I calculated density and minimum optical phonon frequency for 12 crystals of four elements with r2SCAN, using the unnamed plane-wave code. The results are collected in the table below.

| crystal | structure | density (g/cm³) | min. optical phonon at Γ (cm⁻¹) |
|---|---|---|---|
| HfNbCN | P4/mmm | 10.772 | 171.60 |
| Li2YB2C | I4/mmm | 2.926 | 152.30 |
| TiTaAlMo | P4mm | 8.919 | 136.62 |
| Zr2MoC2N | P3m1 | 7.373 | 113.73 |
| Al2In2P3N | Pmm2 | 4.061 | 70.76 |
| GaPSe2S2 | C2 | 3.592 | 61.27 |
| GaInCdTe4 | I-4 | 5.586 | 48.55 |
| Cu2HgGeS4 | I-42m | 5.516 | 44.46 |
| Zn5TeSeS3 | R3m | 4.773 | 37.02 |
| MgZn3Te2Se2 | P3m1 | 4.928 | 35.30 |
| Cu2AgPSe4 | I-42m | 5.551 | 20.70 |
| Ge2Bi2Te4Se | Cm | 6.501 | -57.50 |

No clear connection between the minimum optical phonon frequency and the density shows up in these results. The largest value of density in this set, 10.772 g/cm³, is that of HfNbCN. The smallest, 2.926 g/cm³, is that of Li2YB2C. The table gives phonon frequencies. I have written imaginary ones as negative values, and each of them indicates that the structure is not stable in this arrangement.